Here 8 crystals of space group R-3c are listed with volume per atom and lattice parameter c. These values were calculated in Quantum ESPRESSO 7.5 with AM05. Unlike the other columns, the mean atomic mass follows directly from the formula.

| crystal | mean atomic mass (u) | volume per atom (Å³) | c (Å) |
|---|---|---|---|
| KBiO3 | 59 | 14.866 | 14.3936 |
| Lu2O3 | 80 | 12.951 | 14.5591 |
| LiBiO3 | 53 | 12.093 | 14.2719 |
| LaCoO3 | 49 | 10.821 | 12.8585 |
| MgOsO3 | 53 | 10.295 | 12.5712 |
| YCoO3 | 39 | 9.955 | 12.1669 |
| LiOsO3 | 49 | 9.754 | 13.0360 |
| Al2O3 | 20 | 8.570 | 13.0207 |

In most pairs of crystals, the one with the higher mean atomic mass also has the larger volume per atom. The tendency fails for Lu2O3 and KBiO3. The mean atomic mass is 80 u for Lu2O3 and 59 u for KBiO3. The volume per atom is 12.951 Å³ for Lu2O3 and 14.866 Å³ for KBiO3, so that of Lu2O3 is smaller. At 14.866 Å³, KBiO3 has the largest volume per atom in the table. At the other end stands Al2O3, with 8.570 Å³.